The table below lists the surface energy and mean nearest-neighbour distance of 14 films with (010) faces, calculated with PET-OMat-S+D3(BJ) in UPET.

```
crystal          crystal structure    film  surface energy (J/m²)  mean nearest-neighbour distance (Å)
BaCl2(010)                    Pnma   9.3 Å                   0.38                               3.0478
TaNbSb2(010)                  Imm2   7.5 Å                   2.18                               2.7710
LiAuTe4(010)                  P2/c   4.4 Å                   0.39                               2.6233
ZnSb(010)                     Pbca   3.9 Å                   0.53                               2.5774
AlGa2Sb2As(010)               Imm2   8.6 Å                   0.71                               2.5617
AlInAsP(010)                    Pm  14.3 Å                   0.82                               2.4344
Ga3As2P(010)                  Imm2  18.0 Å                   0.83                               2.3930
AlGa3As2P2(010)                 Cm   7.9 Å                   0.94                               2.3708
Al2BAs3(010)                  Imm2  22.8 Å                   1.17                               2.2200
AlB3As2P2(010)                  Cm   5.1 Å                   1.29                               2.0210
MgZnO2(010)                 Pmc2_1  16.8 Å                   1.55                               1.9525
TaVO5(010)                  P2_1/m   9.3 Å                   0.86                               1.8084
Si2GeN4(010)                P2_1/m   6.0 Å                   2.68                               1.6925
B5P3N2(010)                   Imm2  14.8 Å                   2.26                               1.6925
```

Taken as a whole, the table shows a tendency for the mean nearest-neighbour distance to be smaller in crystals whose surface energy is higher. Not every pair follows the pattern. For TaNbSb2(010) and Ga3As2P(010), the surface energies are 2.18 J/m² and 0.83 J/m², so TaNbSb2(010) has the higher surface energy, yet the mean nearest-neighbour distances are 2.7710 Å and 2.3930 Å, and the mean nearest-neighbour distance of TaNbSb2(010) is the larger one.